For 11 crystals that contain chlorine, the Young's modulus, transverse speed of sound and elastic constant C11 were calculated with SevenNet-0, using SevenNet. The table collects the results.

| crystal | structure | Young's modulus (GPa) | transverse speed of sound (km/s) | C11 (GPa) |
|---|---|---|---|---|
| Sc3C2Cl | P-3m1 | 165.50 | 4.2 | 236.6 |
| Ca2ZnCl2O2 | I4/mmm | 81.34 | 3.0 | 142.0 |
| ZrTaCl6 | Fm-3m | 49.61 | 2.4 | 97.1 |
| SrCl2 | fluorite | 40.41 | 2.3 | 70.8 |
| HfNbCl6 | Fm-3m | 41.39 | 2.2 | 93.0 |
| LuScPCl | R3m | 59.11 | 2.0 | 87.6 |
| LaLuPCl | R3m | 60.24 | 1.9 | 92.2 |
| KCl | rock salt | 17.10 | 1.9 | 32.4 |
| Cs2Sr2BrCl5 | I4/mmm | 24.84 | 1.8 | 34.2 |
| RbCl | rock salt | 18.08 | 1.6 | 26.8 |
| Cs2Sn2BrCl5 | I4/mmm | 18.19 | 1.4 | 30.2 |

The highest Young's modulus belongs to Sc3C2Cl (165.50 GPa), the lowest Young's modulus to KCl (17.10 GPa). As a rule, though not without exceptions, a higher elastic constant C11 goes with a higher Young's modulus in this table.

ZrTaCl6 and LaLuPCl go against the tendency. With 97.1 GPa against 92.2 GPa, the elastic constant C11 of ZrTaCl6 is higher, while its Young's modulus, 49.61 GPa, is lower than that of LaLuPCl, 60.24 GPa. The trend also fails for HfNbCl6 relative to LuScPCl. Although its elastic constant C11 is higher (93.0 GPa versus 87.6 GPa), HfNbCl6 has a Young's modulus of 41.39 GPa, which is lower than the 59.11 GPa of LuScPCl.